Using UPET with PET-OMat-S, lattice parameter a and density were computed for 8 crystals of the WC type, and these values make up the table below.

```
crystal  a (Å)  density (g/cm³)
CoNi     2.483            9.044
YSc      3.494            3.872
InN      3.256            7.883
HfAl     3.065            8.690
InAg     3.279            8.611
TiN      2.908            5.209
NbC      3.063            7.411
MnRu     4.068           10.555
```

Reading down the column, MnRu has the largest lattice parameter a, 4.068 Å, and CoNi the smallest, 2.483 Å. Within this table, density and lattice parameter a show no clear relation.